Crystals that contain selenium and their effective hole mass and band gap

I ran r2SCAN calculations in VASP 6.6.1 for 7 crystals that contain selenium. The table gives their effective hole mass and band gap. Before these calculations, the structures were relaxed with PBE.

```
crystal   structure  hole mass (mₑ)  band gap (eV)
Cd2SeS          R3m            0.35          0.999
Sr2SeO         R-3m            0.58          2.407
Cd7Se2S5        R3m            0.41          0.999
Cd5TeSe4      I-4m2            0.23          0.816
Sr3CaSe4       Cmmm            0.46          2.626
MgSeO            R3            1.17          1.724
Pb6Se5O        C2/m            0.18          0.669
```

Crystals with a larger effective hole mass mostly have a larger band gap as well. It is a tendency, not a strict rule. MgSeO and Sr3CaSe4 go against this. MgSeO has the larger effective hole mass, 1.17 mₑ against 0.46 mₑ. Yet its band gap is smaller, 1.724 eV against 2.626 eV. Split the table by whether the crystals contain cadmium. The 3 that do average 0.938 eV in band gap, the others 1.857 eV. For band gap, Sr3CaSe4 is at the top with 2.626 eV. Pb6Se5O is at the bottom with 0.669 eV.